The table lists density and volume per atom for 10 crystals that contain palladium, calculated with PBEsol in VASP. Mean atomic mass is fixed by the formula, so it is not a result of these calculations.

```
crystal              density (g/cm³)  mean atomic mass (u)  volume per atom (Å³)
PdO (rock salt)                9.183                 61.21                  11.1
Co3Pd3Si2Ge (Pm)               9.046                 69.43                  12.7
MnCoPd (P-3m1)                 9.785                 73.43                  12.5
PdGe2 (Cmce)                   8.150                 83.89                  17.1
Co3Pd3Sb2 (P4mm)              10.939                 92.45                  14.0
InCuPd (P-6m2)                10.121                 94.93                  15.6
Pd3As (I-4)                   10.947                 98.55                  14.9
AuPd2Ge (Heusler)             13.026                120.61                  15.4
In2Au3Pd2Ge3 (P2/m)           11.210                125.13                  18.5
GdPd (Cmcm)                    9.923                131.84                  22.1
```

AuPd2Ge has the highest density in the table, 13.026 g/cm³, and PdGe2 the lowest, 8.150 g/cm³. The density and the mean atomic mass tend to rise together: a higher density mostly comes with a higher mean atomic mass. The trend fails for Pd3As against GdPd. Density: 10.947 g/cm³ and 9.923 g/cm³. Mean atomic mass: 98.55 u and 131.84 u. So Pd3As has the higher density, yet its mean atomic mass is lower. GdPd has the heavier atoms, yet it is the less dense of the two. Its atoms take up more room, 22.1 Å³ per atom against 14.9 Å³ for Pd3As, and this accounts for the difference. A similar density need not mean a similar mean atomic mass. MnCoPd has 9.785 g/cm³ and 73.43 u, GdPd has 9.923 g/cm³ and 131.84 u.